Computed change in volume per atom, maximum gap near the Fermi level and distance to the site's neighbours for a set of point defects in crystals that contain silicon

We begin with a table of 9 point defects in crystals that contain silicon. It shows the change in volume per atom, maximum gap near the Fermi level and distance to the site's neighbours of each crystal, calculated in Quantum ESPRESSO 7.5 with PBEsol.

```
crystal  crystal structure                                            defect  change in volume (%)  max. gap near the Fermi level (eV)  mean distance to neighbours (Å)
Si5Ge                 C2/m                        Sb-doped, cell of 36 atoms                 1.433                                0.21                             2.58
Si                 diamond                        Al-doped, cell of 32 atoms                 0.763                                0.39                             2.42
Si7Ge                  R3m                        Ga-doped, cell of 32 atoms                 0.398                                0.27                             2.38
Mg2SiO4              P-3m1                                          12.5% Na                 2.043                                4.55                             2.24
TiSiC2              P6_3mc                        Zr-doped, cell of 32 atoms                 1.588                                1.04                             2.12
SiGeO4                Cmmm                        Sb-doped, cell of 24 atoms                 8.574                                1.53                             2.04
SiC                 Cmc2_1  6.25% N, −1% biaxial strain in the (10-10) plane                -0.038                                1.73                             1.91
Si3GeO8               Cmmm                         N-doped, cell of 24 atoms                 0.810                                3.04                             1.84
SiO2                P3_221                         N-doped, cell of 27 atoms                 0.719                                4.07                             1.71
```

There is a general tendency for the distance to the site's neighbours to be smaller where the maximum gap near the Fermi level is larger. The tendency does not hold for every pair. Compare Mg2SiO4 with 12.5% Na and SiC with 6.25% N: Mg2SiO4 with 12.5% Na has the larger maximum gap near the Fermi level (4.55 eV against 1.73 eV), while its distance to the site's neighbours is larger (2.24 Å against 1.91 Å). It is useful to divide the table into two groups. For the 4 crystals that contain oxygen, the mean maximum gap near the Fermi level is 3.30 eV. For the other crystals it is 0.73 eV.